### Crystals of space group R-3m and their maximum zone-centre phonon frequency without LO shift, transverse speed of sound and shear modulus

Listed here are 18 crystals of space group R-3m together with their maximum zone-centre phonon frequency without LO shift, transverse speed of sound and shear modulus. The calculations used PET-OMAD-S as implemented in UPET 0.3.1.

```
crystal,"max. phonon at Γ, no LO shift (cm⁻¹)",transverse speed of sound (km/s),shear modulus (GPa)
TiTaC2,712.8,4.0,163
Ti4NbN5,615.6,5.0,156
YHfN2,557.6,3.9,150
CdIr4,192.3,2.6,132
LiCoO2,593.5,4.2,89
ZrMoN2,559.0,3.2,83
Al4CuPt,291.9,2.7,44
Ge4TeS3,243.2,2.6,35
TiCu,234.0,2.1,30
Mg4GaSb,258.1,2.9,28
LiYSe2,277.5,2.4,27
Sn4TeS3,217.3,2.0,23
RbLuS2,266.7,2.1,23
LiYTe2,227.6,2.0,22
CsLuS2,256.4,1.9,21
KLuS2,244.9,2.0,19
Bi4Te3,129.5,1.3,16
Zn3In2,202.5,1.4,13
```

Of all entries, Ti4NbN5 has the highest transverse speed of sound (5.0 km/s) and Bi4Te3 the lowest (1.3 km/s). Crystals with a higher shear modulus mostly have a higher transverse speed of sound as well.

The trend does not hold for CdIr4 and Mg4GaSb. Although the shear modulus of CdIr4 is higher (132 GPa versus 28 GPa), its transverse speed of sound is lower (2.6 km/s versus 2.9 km/s). KLuS2 2.0 km/s, RbLuS2 2.1 km/s, CsLuS2 1.9 km/s: one element steps down its group, yet the transverse speed of sound does not move steadily either way.